This table gives calculated minimum direct gaps of 9 crystals of space group Pm. The calculations were done with HSEsol in VASP. Structure relaxation had been done beforehand with PBE. The mean atomic masses were not computed but derived from the formulas.

```
crystal      mean atomic mass (u)  minimum direct gap (eV)
Ti3Si3N8                     24.3                    3.144
ScAlGa2N4                    33.4                    3.765
ZrHfTi2O8                    41.1                    4.915
Ge5SnN8                      42.4                    2.634
HfGe5N8                      46.7                    2.742
Al12SbAs9P2                  49.2                    1.898
Y3Sc2In3N8                   50.8                    2.308
WSnO5                        54.6                    2.253
GaIn3P4                      67.3                    1.229
```

Mean atomic mass and minimum direct gap mostly change in opposite directions, with higher mean atomic masses going along with smaller minimum direct gaps. Compare ZrHfTi2O8 and Ti3Si3N8. With 41.1 u, the mean atomic mass of ZrHfTi2O8 is higher than the 24.3 u of Ti3Si3N8, yet its minimum direct gap, 4.915 eV, is larger than 3.144 eV. No crystal in the table exceeds the minimum direct gap of ZrHfTi2O8, 4.915 eV, and none falls below that of GaIn3P4, 1.229 eV.